## Crystals of space group Pm-3m compared by Young's modulus and formation energy

Here we compare 8 crystals of space group Pm-3m. We calculate their Young's modulus and formation energy with optB88-vdW, using CP2K.

| crystal | Young's modulus (GPa) | formation energy (eV/atom) |
|---|---|---|
| LaSc3As4 | 121.6 | −1.3696 |
| Ti3AuC | 260.9 | −0.7157 |
| CdPb3Se4 | 64.4 | −0.5754 |
| Cd3PbSe4 | 70.1 | −0.5236 |
| SnPb3Te4 | 58.2 | −0.4119 |
| Cd4Te3S | 61.4 | −0.4037 |
| Cs3RbH4 | 20.2 | −0.2973 |
| CsRb3H4 | 22.4 | −0.2938 |

We find the highest Young's modulus for Ti3AuC, at 260.9 GPa, and the lowest Young's modulus for Cs3RbH4, at 20.2 GPa. The Young's modulus and the formation energy mostly move in opposite directions in this table. Ti3AuC and LaSc3As4 break the tendency. The Young's modulus is higher for Ti3AuC (260.9 GPa, against 121.6 GPa), while the formation energy is higher for Ti3AuC (−0.7157 eV/atom, against −1.3696 eV/atom).